# Crystals that contain barium and their calculated shear modulus and volume per atom

The following values of shear modulus and volume per atom were obtained from PET-OMat-S calculations in UPET for 7 crystals that contain barium.

```
crystal     structure  shear modulus (GPa)  volume per atom (Å³)
BaMg2PbSb        Pmm2                   16                  30.9
Ba2SiGe3       C222_1                   19                  28.2
Ba2CeCrS6      P4/mmm                   22                  26.2
BaSrPt2AsP       P3m1                   26                  24.5
BaSrPt2AsP      P-3m1                   26                  24.5
BaCoSeO          Cmcm                   26                  21.7
BaCaWMoO8         I-4                   24                  15.6
```

In most cases, the crystals with a larger volume per atom are those with a lower shear modulus. An exception is found in BaSrPt2AsP (P3m1) and BaCaWMoO8: although the volume per atom of BaSrPt2AsP (P3m1) is larger (24.5 Å³ against 15.6 Å³), its shear modulus is higher than that of BaCaWMoO8 (26 GPa against 24 GPa).